We look at the maximum atomic spin moments of 11 crystals of space group Cmmm. The numbers are calculated, not measured. The method is SCAN, and the program is VASP. The crystal structures were relaxed beforehand with PBE. The mean atomic mass is not a calculated result. It follows directly from the formula.

| crystal | max. spin moment of an atom (μB) | mean atomic mass (u) |
|---|---|---|
| Mn2Cd2N | 3.7 | 69.74 |
| FeCoF4 | 3.7 | 31.80 |
| ZrHfCr2N4 | 2.9 | 53.72 |
| Fe7Co | 2.7 | 56.23 |
| CrIrO4 | 2.4 | 51.37 |
| HfV2MoSe8 | 1.8 | 84.01 |
| HfV2MoS8 | 1.5 | 52.73 |
| HfV2MoO8 | 1.4 | 42.03 |
| TiNbV2O8 | 1.4 | 30.89 |
| TaRuO4 | 0.9 | 57.67 |
| PtIrO4 | 0.5 | 75.22 |

- In HfV2MoO8 1.4 μB, HfV2MoS8 1.5 μB, HfV2MoSe8 1.8 μB, one element moves down its group. At each step the maximum atomic spin moment increases.
- The mean atomic mass does not follow the maximum atomic spin moment in any clear way. Neither rises nor falls with the other.
- The 5 crystals that contain oxygen have a mean maximum atomic spin moment of 1.3 μB. The others have a mean of 2.7 μB.